The following table gives the calculated transverse speed of sound and bulk modulus for each of 9 crystals of space group C2. All values were obtained with PET-OMAD-S in UPET 0.3.1.

```
crystal       transverse speed of sound (km/s)  bulk modulus (GPa)
AlIn3Hg2Se8                               1.63                  30
Hf3Ti3Mo2N4                               2.95                 186
Hf2SiGe3                                  2.90                 122
Zn4SiSn3As8                               2.33                  59
Cd2Sn2AsP3                                2.39                  60
TaNbN2                                    4.04                 305
Zn4SiPb3As8                               1.95                  55
Cd2SiGeAs2P2                              2.55                  69
Al3GaAg4S8                                2.14                  71
```

In most cases, the crystals whose bulk modulus is higher are also those whose transverse speed of sound is higher. The tendency does not hold in every case. Compare Al3GaAg4S8 and Cd2Sn2AsP3: the former has the higher bulk modulus (71 GPa against 60 GPa), but its transverse speed of sound is lower (2.14 km/s against 2.39 km/s). The bulk modulus ranges from 30 GPa for AlIn3Hg2Se8 to 305 GPa for TaNbN2.